A table of films that contain molybdenum with their work function and density of states near the Fermi level

The table below listed the work function and density of states near the Fermi level of 9 films that contain molybdenum, all calculated with PBE in PySCF 2.15.1. The structures used here had first been relaxed with a different method, PBEsol.

```
crystal,crystal structure,film,work function (eV),DOS within 0.2 eV of the Fermi level (states/eV per atom)
W2Mo9(111),–,"10 Å, W at the surface",4.24,0.7
MoSiAs(001),–,"8 Å, As at the surface",4.69,0.7
Mo5P2C3(11-20),–,"7 Å, P at the surface",4.64,0.6
RuMo(11-20),WC type,6.8 Å,4.23,1.2
MoGe2(001),I4/mmm,16.4 Å,4.52,0.5
Ag2Mo9(111),–,"10 Å, Ag at the surface",4.11,0.9
WMoSi4(100),C2/m,7.8 Å,4.57,0.5
TaMo(100),Cmmm,9.6 Å,3.88,1.2
HfMoSi(100),Pnma,6.9 Å,3.02,0.8
```

Nearly equal work functions did not mean similar densities of states near the Fermi level: W2Mo9(111) and RuMo(11-20), at 4.24 eV and 4.23 eV, had densities of states near the Fermi level of 0.7 states/eV per atom and 1.2 states/eV per atom. Crystals with a larger work function mostly had a lower density of states near the Fermi level, though the tendency was not strict. For MoSiAs(001) compared with MoGe2(001), the tendency was reversed. The work function was 4.69 eV against 4.52 eV, while the density of states near the Fermi level was 0.7 states/eV per atom against 0.5 states/eV per atom, so MoSiAs(001) had the larger work function and still the higher density of states near the Fermi level. The comparison of RuMo(11-20) and HfMoSi(100) gave a further exception. For RuMo(11-20) the work function came out larger, at 4.23 eV against 3.02 eV, and the density of states near the Fermi level came out higher, at 1.2 states/eV per atom against 0.8 states/eV per atom.